Computed values of effective hole mass and effective electron mass for crystals that contain germanium

Listed in the table are the effective hole mass and effective electron mass of 10 crystals that contain germanium, computed with GFN1-xTB using the tblite 0.8.0 code. Do not mistake the mean atomic mass for a computed property, because it comes straight from the formula of each crystal. It should be kept in mind that these calculations cannot show whether each crystal can be made. Some exist only on paper.

| crystal | hole mass (mₑ) | mean atomic mass (u) | electron mass (mₑ) |
|---|---|---|---|
| Si4GePbN8 (Pm) | 1.599 | 36.02 | 1.5 |
| ZrSi4GeN8 (R3m) | 1.034 | 27.73 | 1.4 |
| Si2GeN4 (Pm) | 1.982 | 26.40 | 0.9 |
| Si4GePbN8 (I-4) | 1.926 | 36.02 | 0.9 |
| Si2Ge2PbC5 (R3m) | 1.044 | 46.87 | 0.6 |
| Ge5SnC6 (Cm) | 0.481 | 46.16 | 0.4 |
| Si2Ge3SnC6 (Cm) | 0.978 | 38.74 | 0.4 |
| Ge5PbC6 (P3m1) | 0.894 | 53.53 | 0.4 |
| GeSiC2 (R3m) | 0.475 | 31.18 | 0.3 |
| SiGe (C2/m) | 0.161 | 50.36 | 0.3 |

If you sort the table by effective electron mass, you will find that a larger effective electron mass generally means a larger effective hole mass. One exception is worth pointing out: Si4GePbN8 (Pm) has a larger effective electron mass than Si2GeN4 (1.5 mₑ against 0.9 mₑ), but its effective hole mass is smaller, 1.599 mₑ compared with 1.982 mₑ.